The table below lists the minimum direct gaps of 9 crystals of two elements, calculated with HSE06 in PySCF 2.15.1. The geometries were not relaxed in these calculations but taken from an earlier relaxation with PBEsol. Unlike the other columns, the mean atomic mass is not obtained from the calculations but from the composition.

```
crystal            minimum direct gap (eV)  mean atomic mass (u)
CuCl (P4/nmm)                         2.18                    49
AlAs (wurtzite)                       2.51                    51
CaCl2 (fluorite)                      6.41                    37
BaCl2 (fluorite)                      7.01                    69
Cs2S (P6_3/mmc)                       3.17                    99
AlSb (wurtzite)                       1.58                    74
AlP (wurtzite)                        3.32                    29
TiC (zinc blende)                     1.09                    30
BaF2 (fluorite)                       8.84                    58
```

Of the crystals in the table, BaF2 has the largest minimum direct gap (8.84 eV) and TiC the smallest (1.09 eV). The table does not suggest any clear connection between the minimum direct gap and the mean atomic mass. In the series AlP 3.32 eV, AlAs 2.51 eV, AlSb 1.58 eV, only one element changes, moving down its group, and the minimum direct gap falls at each step.